This table holds Debye temperature, longitudinal speed of sound and volume per atom for 17 crystals of space group Cm, each obtained from PET-MAD-S 1.6 calculations run in UPET.

| crystal | elastic Debye temperature (K) | longitudinal speed of sound (km/s) | volume per atom (Å³) |
|---|---|---|---|
| Cd3HgPb2Te4Se2 | 138.34 | 2.65 | 33.56 |
| Mg2ZnCdTe4 | 188.21 | 3.54 | 32.65 |
| In5Sb2As3 | 214.78 | 3.79 | 30.88 |
| AlGa2Au3Te6 | 156.60 | 3.17 | 30.75 |
| Ag3Te2C3SN3 | 134.00 | 2.94 | 27.14 |
| Ge5Te4S | 214.70 | 3.22 | 26.69 |
| Si7GeSn4 | 334.88 | 5.22 | 24.94 |
| ZnCd4SeS4 | 221.98 | 4.16 | 24.73 |
| Mg3Zn3Se5S | 271.63 | 4.56 | 23.89 |
| In5Ag4AuSn2 | 148.48 | 2.81 | 22.45 |
| Al5Ga3As4P4 | 402.55 | 5.95 | 22.09 |
| TaSi4Ge4C | 334.84 | 5.18 | 19.29 |
| AlGaIn4N6 | 468.34 | 6.30 | 13.86 |
| GaIn4BN6 | 499.00 | 6.49 | 12.64 |
| Al2GaIn2N5 | 582.05 | 7.31 | 12.47 |
| ScAl4GaN6 | 761.41 | 9.19 | 11.19 |
| Ta2Nb2CN3 | 506.47 | 6.28 | 10.96 |

Where the Debye temperature is higher, the longitudinal speed of sound is usually higher too. Compare Cd3HgPb2Te4Se2 with Ag3Te2C3SN3: Debye temperature 138.34 K and 134.00 K, longitudinal speed of sound 2.65 km/s and 2.94 km/s. Here the higher Debye temperature comes with the lower longitudinal speed of sound. The 5 crystals that contain tellurium have a mean longitudinal speed of sound of 3.10 km/s, the others one of 5.60 km/s.